Crystals of space group Fm-3m: calculated mean nearest-neighbour distance and density

For 17 crystals of space group Fm-3m, the mean nearest-neighbour distance and density were calculated with PBEsol using VASP 6.6.1, and the results are collected in the table below. Unlike the other columns, the mean atomic mass requires no calculation, as it is fixed by the formula.

<table>
<tr><th>crystal</th><th>mean atomic mass (u)</th><th>mean nearest-neighbour distance (Å)</th><th>density (g/cm³)</th></tr>
<tr><td>Zn7Mo</td><td>69.2</td><td>2.71</td><td>8.1</td></tr>
<tr><td>Tl2PtCl6</td><td>90.7</td><td>2.56</td><td>6.0</td></tr>
<tr><td>TaFe3</td><td>87.1</td><td>2.52</td><td>11.8</td></tr>
<tr><td>K2PbBrF6</td><td>47.9</td><td>2.42</td><td>3.6</td></tr>
<tr><td>SrTi2SnO6</td><td>39.8</td><td>2.11</td><td>5.6</td></tr>
<tr><td>Pr2TiMnO6</td><td>48.1</td><td>2.05</td><td>7.2</td></tr>
<tr><td>LiAg3</td><td>82.6</td><td>2.76</td><td>8.5</td></tr>
<tr><td>YAg3Br6</td><td>89.2</td><td>2.92</td><td>4.7</td></tr>
<tr><td>NaLi7F8</td><td>14.0</td><td>2.02</td><td>2.7</td></tr>
<tr><td>Zn2Ni6C</td><td>55.0</td><td>2.01</td><td>8.8</td></tr>
<tr><td>Cs2InBiBr6</td><td>106.9</td><td>3.12</td><td>4.5</td></tr>
<tr><td>Zn6Mo</td><td>69.7</td><td>2.68</td><td>7.4</td></tr>
<tr><td>Cs2TaNbO6</td><td>63.6</td><td>2.22</td><td>7.7</td></tr>
<tr><td>Sr6BiAsN2</td><td>83.8</td><td>2.77</td><td>5.2</td></tr>
<tr><td>Sc2TiAlO6</td><td>26.1</td><td>1.98</td><td>4.3</td></tr>
<tr><td>Sr2VSbO6</td><td>44.4</td><td>2.14</td><td>6.0</td></tr>
<tr><td>BaCaTa2O6</td><td>63.5</td><td>2.19</td><td>8.0</td></tr>
</table>

As a rule, though not in every case, the mean nearest-neighbour distance is larger where the mean atomic mass is higher. Compare Tl2PtCl6 with LiAg3: the former has the higher mean atomic mass, at 90.7 u against 82.6 u, but its mean nearest-neighbour distance of 2.56 Å is smaller than the 2.76 Å of LiAg3. The mean nearest-neighbour distance ranges from 1.98 Å for Sc2TiAlO6 to 3.12 Å for Cs2InBiBr6.